Data on mean nearest-neighbour distance and maximum atomic spin moment for crystals that contain nickel

This table contains calculated mean nearest-neighbour distance and maximum atomic spin moment for 10 crystals that contain nickel. Method: HISS. Program: unnamed code.

```
crystal	structure	mean nearest-neighbour distance (Å)	max. spin moment of an atom (μB)
NiAgO2	R-3m	1.984	1.3
Lu2NiO4	I4/mmm	1.997	1.7
Y2NiO4	I4/mmm	2.024	1.7
La2NiO4	I4/mmm	2.126	1.7
NiO	R-3m	2.082	1.7
NiWO4	P2/c	1.859	1.8
CoNiPd4Sn2	Pmmm	2.730	1.9
CoNi3	Cu3Au type	2.503	2.2
Fe2NiPt5	I4/mmm	2.712	3.6
FeNi3	Cu3Au type	2.513	3.6
```

A larger mean nearest-neighbour distance mostly goes with a larger maximum atomic spin moment in this set. Against the trend, Y2NiO4, although its mean nearest-neighbour distance (2.024 Å) is larger than that of NiWO4 (1.859 Å), has a maximum atomic spin moment of 1.7 μB, which is smaller than the 1.8 μB of NiWO4. The 6 crystals that contain oxygen have a mean maximum atomic spin moment of 1.6 μB, the remaining ones a mean of 2.8 μB. For CoNi3 and FeNi3, the mean nearest-neighbour distance is 2.503 Å and 2.513 Å respectively, nearly the same, whereas the maximum atomic spin moment is 2.2 μB and 3.6 μB.